The calculations used WC as implemented in GPAW. They were carried out for 10 crystals that contain gallium. The table gives the resulting band gaps. The calculations used structures relaxed earlier with PBE. Mean atomic masses come from the formulas alone. No calculation was needed for them.

```
crystal      structure  mean atomic mass (u)  band gap (eV)
Ga3PO7             R3m                 32.01          2.995
GaBP2            P-4m2                 35.62          0.240
Sc2GaInO6        P-3m1                 37.04          1.938
Zn6AlGa3O12         Pm                 37.29          0.951
Mn2AlGa           Pmmm                 51.65          0.000
Ga2AsN            P3m1                 57.09          0.000
GaBiO4          P3_121                 57.12          1.013
Ga3SbAsP          P3m1                 72.80          0.000
Ga2TeS            R-3m                 74.78          0.000
Ga3InAs4            Cm                 77.96          0.000
```

Split the table into the 4 crystals that contain oxygen and the others. The mean band gap is 1.724 eV in the first group. It is 0.040 eV in the second. The table shows a tendency. A higher mean atomic mass usually comes with a smaller band gap. Compare GaBiO4 with GaBP2. GaBiO4 has the higher mean atomic mass of the two, 57.12 u against 35.62 u. Its band gap is still larger, 1.013 eV against 0.240 eV. This pair is an exception.

WC usually gives band gaps below the measured values.